This table holds calculated density of states near the Fermi level and Fermi velocity for 11 crystals that contain phosphorus. The calculations used HSE06 and were run in VASP. Structures were taken from an earlier relaxation with r2SCAN. Mean atomic mass comes from the chemical formula, not from the calculations.

| crystal | structure | DOS within 0.2 eV of the Fermi level (states/eV per atom) | mean atomic mass (u) | mean Fermi velocity (×10⁵ m/s) |
|---|---|---|---|---|
| MoP | rock salt | 0.90 | 63 | 5.59 |
| MoP | NiAs type | 0.32 | 63 | 7.79 |
| ZrPbPI | R3m | 0.32 | 114 | 4.19 |
| GaP | WC type | 0.30 | 50 | 13.05 |
| MoP | WC type | 0.29 | 63 | 8.10 |
| GaP | NiAs type | 0.25 | 50 | 8.79 |
| BP | WC type | 0.25 | 21 | 17.96 |
| AlP | rock salt | 0.25 | 29 | 7.24 |
| AlP | WC type | 0.23 | 29 | 14.06 |
| InBAsP | R3m | 0.19 | 58 | 9.23 |
| BSbAsP | R3m | 0.19 | 60 | 15.45 |

A higher Fermi velocity tends to go with a lower density of states near the Fermi level. This is a tendency, not a strict rule. An exception: BP has a higher Fermi velocity than InBAsP (17.96 ×10⁵ m/s against 9.23 ×10⁵ m/s), yet its density of states near the Fermi level of 0.25 states/eV per atom is higher than the 0.19 states/eV per atom of InBAsP. Another case is GaP (WC type) compared with AlP (rock salt). GaP (WC type) has the higher Fermi velocity of the two, 13.05 ×10⁵ m/s, while AlP (rock salt) has 7.24 ×10⁵ m/s. However, the density of states near the Fermi level of GaP (WC type) is 0.30 states/eV per atom, which is higher than the value for AlP (rock salt), 0.25 states/eV per atom. Averaged over the 3 crystals that contain molybdenum, the density of states near the Fermi level is 0.50 states/eV per atom. Over the remaining crystals it is 0.25 states/eV per atom. Down the group, with only one element changed, the density of states near the Fermi level changes direction along the way: BP 0.25 states/eV per atom, AlP (WC type) 0.23 states/eV per atom, GaP (WC type) 0.30 states/eV per atom.